### Maximum atomic spin moment and change in volume per atom in a set of manganese-doped crystals

We consider 8 manganese-doped crystals. Their maximum atomic spin moment and change in volume per atom were calculated with GPAW 26.7.0 at the PBE level and are listed below.

| crystal | crystal structure | defect | max. spin moment of an atom (μB) | change in volume (%) |
|---|---|---|---|---|
| MgFeB4 | P6/mmm | Mn-doped, cell of 24 atoms | 2.291 | −2.9 |
| HfC | rock salt | Mn-doped, cell of 32 atoms | 2.573 | −1.5 |
| RuAs2 | Pnnm | Mn-doped, cell of 24 atoms | 1.252 | −0.7 |
| Mo | bcc | Mn-doped, cell of 32 atoms | 2.490 | −0.6 |
| GaAs | wurtzite | Mn-doped, cell of 36 atoms | 3.638 | −0.2 |
| Fe | bcc | Mn-doped, cell of 32 atoms | 2.413 | 0.0 |
| SiGe | zinc blende | Mn-doped, cell of 32 atoms | 3.191 | 0.4 |
| MgZn2O3 | P6_3mc | Mn-doped, cell of 36 atoms | 4.248 | 0.6 |

On the whole, the crystals with the larger maximum atomic spin moment are also those with the larger change in volume per atom. Not every pair follows this pattern. For Mn-doped HfC the maximum atomic spin moment is 2.573 μB and for Mn-doped Fe it is 2.413 μB, so Mn-doped HfC has the larger maximum atomic spin moment, yet the change in volume per atom of Mn-doped HfC, −1.5 %, is smaller than the 0.0 % of Mn-doped Fe. The change in volume per atom ranges from −2.9 % for Mn-doped MgFeB4 to 0.6 % for Mn-doped MgZn2O3.